## Results for crystals that contain sulfur: minimum direct gaps

We calculated minimum direct gaps for 17 crystals that contain sulfur with SCAN in GPAW, and the results are collected in the table below. We did not relax the structures in this step. That had already been done with PBEsol. Unlike the other columns, mean atomic mass follows from the chemical formula alone.

| crystal | structure | minimum direct gap (eV) | mean atomic mass (u) |
|---|---|---|---|
| Pb3TeSeS | I4mm | 0.5 | 143.4 |
| Pb2SeS | R-3m | 0.5 | 131.4 |
| Pb2SeS | Pmn2_1 | 0.4 | 131.4 |
| BaS | rock salt | 2.6 | 84.7 |
| Sn2Se3S | C2 | 1.6 | 84.4 |
| InS | Pnnm | 1.9 | 73.4 |
| CdS | wurtzite | 1.6 | 72.2 |
| BeCdSeS | P3m1 | 1.5 | 58.1 |
| Zn3CdS4 | P3m1 | 2.1 | 54.6 |
| Mg2ZnCdS4 | Pm | 2.6 | 44.3 |
| MgZn3S4 | P3m1 | 2.9 | 43.6 |
| Mg2CdS3 | I-4m2 | 3.0 | 42.9 |
| Zn3BeS4 | P3m1 | 3.2 | 41.7 |
| Na3SbS4 | I-43m | 2.2 | 39.9 |
| Be2CdS3 | I-4m2 | 3.2 | 37.8 |
| MgS3 | P-42_1m | 2.3 | 30.1 |
| NaS | P6_3/mmc | 1.7 | 27.5 |

Crystals that contain lead (3 of them) average 0.5 eV in minimum direct gap, compared with 2.3 eV for the remainder. Sorting by mean atomic mass mostly sorts by minimum direct gap in reverse: crystals with a higher mean atomic mass generally show a smaller minimum direct gap. MgZn3S4 and NaS are a case where it does not hold. MgZn3S4 has 43.6 u for mean atomic mass and NaS has 27.5 u, yet the minimum direct gap of MgZn3S4 is larger, at 2.9 eV against 1.7 eV. The same kind of exception shows up for BaS and BeCdSeS. Although BaS has the higher mean atomic mass of the two (84.7 u vs. 58.1 u), its minimum direct gap of 2.6 eV is larger than the 1.5 eV of BeCdSeS.